Results: elastic constant C44, minimum optical phonon frequency and elastic constant C11 for crystals of space group P3m1

The table below lists the elastic constant C44, minimum optical phonon frequency and elastic constant C11 of 11 crystals of space group P3m1, which I calculated with PET-OMat-S+D3(BJ) in UPET.

| crystal | C44 (GPa) | min. optical phonon at Γ (cm⁻¹) | C11 (GPa) |
|---|---|---|---|
| ScInN2 | 48.07 | 120.1 | 216.36 |
| Zn3HgSeS3 | 23.87 | 32.0 | 98.82 |
| Zn3Te2Se | 19.71 | 25.6 | 88.51 |
| Zn3HgSe4 | 19.65 | 24.6 | 83.73 |
| Mo4Te2Se3S3 | 15.85 | 18.0 | 176.25 |
| In2TeSe | 11.51 | 19.6 | 55.01 |
| Ga7InTe3Se5 | 9.39 | 12.5 | 74.58 |
| GeSnSe3S | 9.05 | 27.1 | 111.98 |
| Al8Te4Se3S | 8.40 | 13.2 | 80.24 |
| HfSiC2 | 5.21 | 34.4 | 297.52 |
| HgPbI4 | 2.47 | 14.3 | 20.53 |

On the whole, the elastic constant C11 is higher where the minimum optical phonon frequency is higher. One pair that does not fit is Zn3Te2Se (minimum optical phonon frequency 25.6 cm⁻¹, elastic constant C11 88.51 GPa) and Mo4Te2Se3S3 (minimum optical phonon frequency 18.0 cm⁻¹, elastic constant C11 176.25 GPa). The minimum optical phonon frequency of Zn3Te2Se is higher, and still its elastic constant C11 is lower. Mean elastic constant C11: 96.14 GPa for the 8 crystals that contain selenium, 178.14 GPa for the others.